Effective hole mass and band gap of crystals that contain indium

Let's start with the table. It has 16 crystals that contain indium, and the effective hole mass and band gap for each come from calculations with LDA in GPAW. Before these calculations, the crystal structures had already been relaxed with PBE+D3(BJ).

```
crystal             hole mass (mₑ)  band gap (eV)
Ga3InSe4 (Pm)                0.115            0.3
Ga3InSe4 (Cm)                0.117            0.4
In2SeS (P-3m1)               0.124            0.4
In2SeS (C2/m)                0.251            0.4
In2SbI (P6_3mc)              0.339            0.4
Ga3InSe3S (P3m1)             0.181            0.5
Ga6In2Se5S3 (P3m1)           0.203            0.6
In2SeS (P-1)                 0.295            0.6
Ga5InTe6 (Cm)                0.223            0.6
AlGa2InSe4 (P3m1)            0.225            0.7
GaInS2 (P3m1)                0.240            0.7
GaInS2 (R3m)                 0.251            0.7
Al2GaIn3Se6 (Cm)             0.291            0.9
AlGa4In3S8 (P3m1)            0.337            1.0
Al2Ga5InS8 (P3m1)            0.477            1.1
AlGaIn4Se3S3 (Cm)            0.393            1.2
```

If you sort by effective hole mass, you'll see that the band gap mostly goes up along with it, so a larger effective hole mass tends to come with a larger band gap. Against the trend, In2SbI has a larger effective hole mass than AlGa2InSe4, 0.339 mₑ against 0.225 mₑ, and a band gap that is smaller, 0.4 eV against 0.7 eV.